For this exercise, 8 films with (100) faces were calculated with PBE in CP2K 2026.2, and the table gives their ionisation energy, electron affinity and minimum direct gap. These calculations start from structures that had already been relaxed with r2SCAN.

```
crystal	crystal structure	film	ionisation energy (eV)	electron affinity (eV)	minimum direct gap (eV)
Al2BAsP2(100)	Imm2	9.2 Å	5.5	4.54	1.1
ScIn2N3(100)	Cmc2_1	5.3 Å	5.1	4.32	1.1
Si2Ge3Sn(100)	I-4m2	6.1 Å, H-capped	4.5	3.41	1.1
Sc2GaN3(100)	Cmc2_1	16.1 Å	2.9	1.74	1.2
Si5Ge(100)	Imm2	7.8 Å, H-capped	4.7	3.37	1.3
BaClF(100)	P4/nmm	6.5 Å	5.7	1.15	4.6
Al2O3(100)	C2/m	11.6 Å	7.1	2.51	4.7
BaSrF4(100)	P4/nmm	4.2 Å	6.8	1.04	5.8
```

If we order the crystals by minimum direct gap, the electron affinity mostly falls along the list. Not every pair follows this. Although Si5Ge(100) has a larger minimum direct gap than Sc2GaN3(100) (1.3 eV against 1.2 eV), its electron affinity is larger (3.37 eV against 1.74 eV).